This brief covers 10 crystals that contain bismuth. Their mean nearest-neighbour distance, density and density of states near the Fermi level, as listed in the table, were calculated with PBE+D3(BJ) in VASP 6.6.1. Mean atomic mass is included as a quantity fixed by the formula, independent of the calculations.

| crystal | mean atomic mass (u) | mean nearest-neighbour distance (Å) | density (g/cm³) | DOS within 0.2 eV of the Fermi level (states/eV per atom) |
|---|---|---|---|---|
| NbBiSe4 (P-6m2) | 102.96 | 2.7547 | 7.1 | 0.85 |
| BiP (zinc blende) | 119.98 | 2.7824 | 6.0 | 0.44 |
| BiSbS4 (P-6m2) | 76.50 | 2.7530 | 5.6 | 0.64 |
| CuBiNF (P3m1) | 76.38 | 2.0581 | 8.2 | 0.63 |
| Bi2TeO2 (R-3m) | 115.51 | 2.5026 | 8.9 | 0.17 |
| MnInBiTe4 (R3m) | 127.02 | 2.9099 | 7.2 | 0.41 |
| TaBiC2 (P3m1) | 103.49 | 2.1896 | 10.0 | 0.36 |
| TaBiTe4 (P2/m) | 150.05 | 2.8433 | 8.2 | 0.28 |
| BiSe2 (P6_3/mmc) | 122.31 | 2.9350 | 7.5 | 0.79 |
| NbBiTe2Se2 (P-6m2) | 119.17 | 2.8941 | 7.9 | 0.68 |

In terms of mean nearest-neighbour distance, BiSe2 (2.9350 Å) and CuBiNF (2.0581 Å) mark the two ends of the range. As a rule, though not without exception, the crystals with a higher mean atomic mass also show a larger mean nearest-neighbour distance. The tendency does not hold for Bi2TeO2 and NbBiSe4. Although Bi2TeO2 has a higher mean atomic mass (115.51 u, against 102.96 u for NbBiSe4), its mean nearest-neighbour distance of 2.5026 Å is smaller than the 2.7547 Å of NbBiSe4.